Density of states near the Fermi level and density were calculated for 12 crystals that contain lead with r2SCAN in the unnamed code and are collected below.

\begin{tabular}{lrrr}
\hline
crystal & structure & DOS within 0.2 eV of the Fermi level (states/eV per atom) & density (g/cm³) \\
\hline
GePb4C3 & P3m1 & 0.217 & 9.0 \\
GePb & I-4m2 & 0.475 & 9.1 \\
ThPb & I4\_1/amd & 0.893 & 11.8 \\
LiAu2Sn2Pb & R3m & 0.470 & 9.7 \\
Zn3Ag3Pb2 & Pmm2 & 0.312 & 9.6 \\
ThIrPb & P-62m & 0.232 & 14.8 \\
Si7Pb & R3m & 0.110 & 3.8 \\
RhPb & NiAs type & 0.371 & 12.5 \\
CdPbS2 & P4/mmm & 0.104 & 6.8 \\
Zn2Ge2Pb & I4/mmm & 0.264 & 7.9 \\
SiGe2Pb & P3m1 & 0.099 & 6.0 \\
Ge7Pb & Pmm2 & 0.039 & 6.0 \\
\hline
\end{tabular}

In most rows a higher density goes with a higher density of states near the Fermi level. ThIrPb and GePb go against the trend. Density: 14.8 g/cm³ and 9.1 g/cm³. Density of states near the Fermi level: 0.232 states/eV per atom and 0.475 states/eV per atom, so the density of states near the Fermi level of ThIrPb is lower. Of all entries, ThPb has the highest density of states near the Fermi level and Ge7Pb the lowest (0.893 states/eV per atom and 0.039 states/eV per atom).